The table lists the electron affinity, ionisation energy and minimum direct gap of 7 sheets that contain bromine. We calculate all values with LDA in GPAW. For the geometry, we rely on a prior relaxation with r2SCAN+D3(BJ).

```
crystal	form	electron affinity (eV)	ionisation energy (eV)	minimum direct gap (eV)
CdGeBr6	2 layers	5.51	6.816	1.3
AuBr	2 layers	3.89	5.488	1.6
NbS2Br2	single layer	4.12	5.762	1.7
ZrPbBr6	3 layers	4.54	7.106	2.6
InBr3	2 layers	4.43	7.017	2.7
BiBr3	single layer	4.22	7.074	3.0
Cd3Br4Cl2	2 layers	4.45	7.546	3.2
```

The ionisation energy and the minimum direct gap mostly rise together: a higher ionisation energy usually comes with a larger minimum direct gap. The trend breaks for CdGeBr6 and AuBr. Although the ionisation energy of CdGeBr6 is higher (6.816 eV, compared with 5.488 eV for AuBr), the minimum direct gap of CdGeBr6 is smaller (1.3 eV, compared with 1.6 eV). Cd3Br4Cl2 has the highest ionisation energy in the table (7.546 eV), and AuBr has the lowest ionisation energy (5.488 eV).